**Calculated static permittivity, electronic permittivity and mean nearest-neighbour distance, crystals of space group Cm that contain nitrogen**

For 6 crystals of space group Cm that contain nitrogen, the static permittivity, electronic permittivity and mean nearest-neighbour distance were calculated with PBE in the unnamed plane-wave code and collected in the table below.

| crystal | static relative permittivity | electronic relative permittivity | mean nearest-neighbour distance (Å) |
|---|---|---|---|
| AlGa2N3 | 10 | 5.44 | 1.93 |
| InAlN2 | 11 | 6.16 | 1.97 |
| ScAl2GaIn2N6 | 12 | 6.30 | 1.99 |
| YAlInN3 | 12 | 6.21 | 2.03 |
| Al2BN3 | 15 | 4.78 | 1.71 |
| Sc2AlInN4 | 48 | 8.73 | 2.17 |

In most pairs of crystals, the one with the higher electronic permittivity also had the larger mean nearest-neighbour distance. Not every pair followed it. ScAl2GaIn2N6 had a higher electronic permittivity than YAlInN3 (6.30 against 6.21), but a mean nearest-neighbour distance of 1.99 Å, which was smaller than the 2.03 Å of YAlInN3.